This table lists 6 point defects in crystals that contain niobium. For each one it gives the maximum atomic spin moment and maximum gap near the Fermi level. All values were calculated with PW91 in VASP 6.6.1. The geometries here were relaxed with PBE first. These calculations used them as they were.

```
crystal      crystal structure                                      defect  max. spin moment of an atom (μB)  max. gap near the Fermi level (eV)
Li2TaNbO6                   R3  Li vacancy (site 2 of 2), cell of 39 atoms                             0.073                                 3.4
NbCu3Se3S                  R3m                Nb vacancy, cell of 31 atoms                             0.108                                 0.9
TaNbAl2N4O2                 P1                                       25% C                             0.325                                 1.3
NaLiNb2O6                   R3           Li interstitial, cell of 41 atoms                             0.384                                 3.6
LaYNb2O8                    C2  Nb vacancy (site 1 of 2), cell of 23 atoms                             0.806                                 2.6
Ta3NbO10                  Amm2  Ta vacancy (site 1 of 3), cell of 27 atoms                             0.819                                 1.7
```

Sort by the maximum atomic spin moment and look at the maximum gap near the Fermi level. It jumps around. No clear relation. The maximum gap near the Fermi level runs from 0.9 eV for the Nb vacancy in NbCu3Se3S up to 3.6 eV for the Li interstitial in NaLiNb2O6.